**Calculated Fermi velocity and density of states near the Fermi level of crystals that contain rhodium**

Here we give the Fermi velocity and density of states near the Fermi level of 10 crystals that contain rhodium. The values come from r2SCAN calculations in VASP. The structures used here come from an earlier relaxation with PBEsol. The mean atomic mass is not a calculated result. It follows from the formula.

```
crystal  structure  mean Fermi velocity (×10⁵ m/s)  DOS within 0.2 eV of the Fermi level (states/eV per atom)  mean atomic mass (u)
CoRhRu2       Pmm2                           3.595                                                        1.1                 91.00
RhRu         P-3m1                           4.804                                                        1.0                101.99
AlCuRh2     P4/mmm                           2.845                                                        1.0                 74.09
Ti2GaRh       Pmmm                           3.036                                                        0.9                 67.09
TaRhRu2     P4/mmm                           4.932                                                        0.9                121.50
TaCo2Rh     P4/mmm                           3.559                                                        0.6                100.43
Al3Rh        P-6m2                           5.434                                                        0.5                 45.96
NbRhIr2     P4/mmm                           6.478                                                        0.4                145.06
LiAl2Rh    Heusler                           8.614                                                        0.4                 40.95
Ga2RhRu     P4/mmm                           7.343                                                        0.3                 85.86
```

The density of states near the Fermi level is highest for CoRhRu2 (1.1 states/eV per atom) and lowest for Ga2RhRu (0.3 states/eV per atom). Crystals with a higher Fermi velocity mostly have a lower density of states near the Fermi level. There are exceptions.

Among the departures from this tendency is CoRhRu2. Its Fermi velocity of 3.595 ×10⁵ m/s exceeds the 3.036 ×10⁵ m/s of Ti2GaRh, whereas its density of states near the Fermi level (1.1 states/eV per atom) is higher than the 0.9 states/eV per atom found for Ti2GaRh. RhRu and TaCo2Rh also break the trend. The Fermi velocity of RhRu is higher, at 4.804 ×10⁵ m/s against 3.559 ×10⁵ m/s. But the density of states near the Fermi level of RhRu is higher, at 1.0 states/eV per atom against 0.6 states/eV per atom. Compare CoRhRu2 with TaCo2Rh. Their Fermi velocity is close, 3.595 ×10⁵ m/s and 3.559 ×10⁵ m/s. But the density of states near the Fermi level is 1.1 states/eV per atom for CoRhRu2 and 0.6 states/eV per atom for TaCo2Rh.